The following values of formation energy, density, density of states near the Fermi level and volume per atom for 14 crystals that contain ruthenium are calculated, not measured. The calculations used r2SCAN as implemented in VASP.

```
crystal,structure,formation energy (eV/atom),density (g/cm³),DOS within 0.2 eV of the Fermi level (states/eV per atom),volume per atom (Å³)
BaRu2As2,I4/mmm,-0.8225,7.5,0.3,21.524
Nb3RuCN2,I4mm,-0.5806,8.5,0.5,11.780
Ni3RuSi4,R3,-0.4969,7.0,0.3,11.552
PdRuSiGe,P2_1,-0.4020,9.2,0.1,13.968
TiAl2RuW,I4mm,-0.3774,8.7,0.7,14.764
IrRu7,P-6m2,-0.0192,13.7,0.7,13.638
GaRu3,I4/mmm,0.0016,11.3,1.1,13.700
PtRu,Pmn2_1,0.0458,17.0,1.2,14.484
Co3NiRu,R3m,0.1130,9.7,1.0,11.528
AlCoRu,half-Heusler,0.1277,6.6,0.7,15.566
Cu4Ru,R-3m,0.1317,9.8,0.6,12.091
GaRu3,Cu3Au type,0.1568,11.2,1.4,13.783
RuMoCN,P6_3mc,0.1609,8.9,0.7,10.364
RuMo3,P2_1/m,0.2480,10.5,0.8,15.349
```

Of the crystals listed, PtRu has the highest density (17.0 g/cm³) and AlCoRu the lowest (6.6 g/cm³). Where the density of states near the Fermi level is higher, the density is usually higher too, although the relation is not strict. AlCoRu and PdRuSiGe run against this trend. The density of states near the Fermi level of AlCoRu is higher (0.7 states/eV per atom versus 0.1 states/eV per atom), while its density is lower (6.6 g/cm³ versus 9.2 g/cm³).